We report here the gap between filled and empty levels, defect formation energy, outward shift of the neighbours and maximum atomic spin moment of 9 point defects in crystals that contain zinc. Each value comes from a PBE calculation run in VASP 6.6.1.

| crystal | crystal structure | defect | gap between filled and empty levels (eV) | defect formation energy (eV) | mean outward shift of neighbours (Å) | max. spin moment of an atom (μB) |
|---|---|---|---|---|---|---|
| Zn2SiO4 | I-42d | Zn-on-Si antisite, cell of 28 atoms | 0.00 | 8.274 | 0.253 | 0.283 |
| Mg4ZnO5 | R-3m | Mg vacancy (site 2 of 2), cell of 39 atoms | 0.00 | 7.557 | 0.132 | 0.243 |
| Mg2ZnO3 | C2/m | Zn vacancy, cell of 35 atoms | 0.00 | 4.808 | 0.114 | 0.150 |
| MgZnO2 | Cm | Mg vacancy, −2% biaxial strain in the (10-10) plane, cell of 31 atoms | 0.00 | 8.204 | 0.216 | 0.246 |
| ZnAl2Se4 | I-4 | Zn vacancy, cell of 34 atoms | 0.00 | 3.279 | -0.086 | 0.221 |
| ZnCr2Se4 | spinel | Cr vacancy, cell of 27 atoms | 0.00 | 2.867 | 0.043 | 2.945 |
| Mg3ZnO4 | R-3m | Mg vacancy (site 2 of 2), cell of 31 atoms | 0.00 | 7.997 | 0.113 | 0.195 |
| Li6ZnO4 | P4_2/nmc | Zn-on-Li antisite (site 2 of 2), cell of 44 atoms | 0.00 | 3.547 | 0.087 | 0.145 |
| Zn2GeSnO6 | R3 | Ge vacancy, cell of 39 atoms | 0.00 | 9.973 | 0.191 | 0.319 |

There is a general tendency for the outward shift of the neighbours to be larger in crystals whose defect formation energy is higher. An exception is found in the Zn vacancy in ZnAl2Se4 and the Cr vacancy in ZnCr2Se4. The defect formation energy is 3.279 eV for the Zn vacancy in ZnAl2Se4 and 2.867 eV for the Cr vacancy in ZnCr2Se4, so the Zn vacancy in ZnAl2Se4 has the higher defect formation energy, while its outward shift of the neighbours, -0.086 Å, is smaller than that of the Cr vacancy in ZnCr2Se4, 0.043 Å. Of all entries, the Cr vacancy in ZnCr2Se4 shows the lowest defect formation energy, 2.867 eV, and the Ge vacancy in Zn2GeSnO6 the highest, 9.973 eV.

The defects are neutral, and their energies refer to atoms exchanged with the pure elements.